Using SevenNet and SevenNet-0, we calculated the outward shift of the neighbours, defect formation energy and maximum shift of a host atom of 18 point defects in crystals that contain hafnium, and the table that follows lists them for each crystal.

\begin{tabular}{lrrrrr}
\hline
crystal & crystal structure & defect & mean outward shift of neighbours (Å) & defect formation energy (eV) & max. shift of a host atom (Å) \\
\hline
ZrHf3O8 & Pmm2 & O vacancy (site 6 of 6), cell of 23 atoms & -0.092 & 6.281 & 0.14 \\
HfAl8Co4 & I4/mmm & Co-on-Al antisite (next to 6 Al and 4 Co), cell of 26 atoms & -0.053 & 0.427 & 0.17 \\
ZrHfW4 & F-43m & W vacancy, cell of 23 atoms & -0.049 & 2.798 & 0.06 \\
ZrHfSnSe6 & – & Hf-on-Zr antisite, sheet, cell of 36 atoms & -0.025 & -0.050 & 0.03 \\
HfAl3 & I4/mmm & Al vacancy (site 2 of 3), cell of 31 atoms & -0.009 & 1.713 & 0.04 \\
Zr2HfN3 & Cm & N vacancy (site 6 of 6), cell of 35 atoms & -0.003 & 3.230 & 0.09 \\
HfSiSn2O8 & Immm & Hf-on-Sn antisite, cell of 24 atoms & -0.002 & -5.502 & 0.03 \\
SrHfO3 & cubic perovskite & Hf vacancy, cell of 39 atoms & 0.026 & 16.550 & 0.29 \\
ZrHf2TiO8 & I-42m & Zr-on-Hf antisite, cell of 24 atoms & 0.033 & 0.614 & 0.03 \\
Zr3HfTi2N6 & P-3m1 & Zr vacancy (site 1 of 2), cell of 47 atoms & 0.052 & 2.790 & 0.09 \\
ZrHf2CN2 & I4/mmm & Zr vacancy, cell of 29 atoms & 0.061 & 4.495 & 0.13 \\
HfIrRu2O8 & Pmmm & O vacancy (next to 2 Hf and 1 Ir), cell of 23 atoms & 0.069 & 3.974 & 0.15 \\
Zr3HfO8 & Amm2 & O vacancy (site 1 of 6), cell of 23 atoms & 0.072 & 6.269 & 0.20 \\
ZrHfGe2O8 & I-4m2 & Ge vacancy (site 2 of 2), cell of 35 atoms & 0.102 & 10.604 & 0.17 \\
Hf2TiNbO8 & Pmmm & Hf vacancy (site 1 of 2), cell of 35 atoms & 0.227 & 8.357 & 0.30 \\
Zr3HfS8 & P1 & Zr vacancy (site 1 of 3), cell of 23 atoms & 0.230 & 6.002 & 1.24 \\
ZrHf4N5 & R3m & Hf vacancy (site 3 of 4), cell of 29 atoms & 0.270 & 2.169 & 0.27 \\
HfS2 & – & S vacancy, sheet, cell of 35 atoms & 0.346 & -0.211 & 0.35 \\
\hline
\end{tabular}

As for the outward shift of the neighbours, the two ends of the range are marked by the S vacancy in HfS2 with 0.346 Å and by the O vacancy in ZrHf3O8 with -0.092 Å. There is a general tendency in the table for the maximum shift of a host atom to increase as the outward shift of the neighbours increases. Contrary to this tendency, the Zr-on-Hf antisite in ZrHf2TiO8 has a larger outward shift of the neighbours than the O vacancy in ZrHf3O8 (0.033 Å against -0.092 Å), while its maximum shift of a host atom is smaller (0.03 Å against 0.14 Å). Likewise, the maximum shift of a host atom of the Hf-on-Sn antisite in HfSiSn2O8, 0.03 Å, is smaller than that of the Co-on-Al antisite in HfAl8Co4, 0.17 Å, even though the outward shift of the neighbours of the Hf-on-Sn antisite in HfSiSn2O8 is larger (-0.002 Å versus -0.053 Å). Each defect is neutral, and its energy is given relative to atoms exchanged with the pure elements.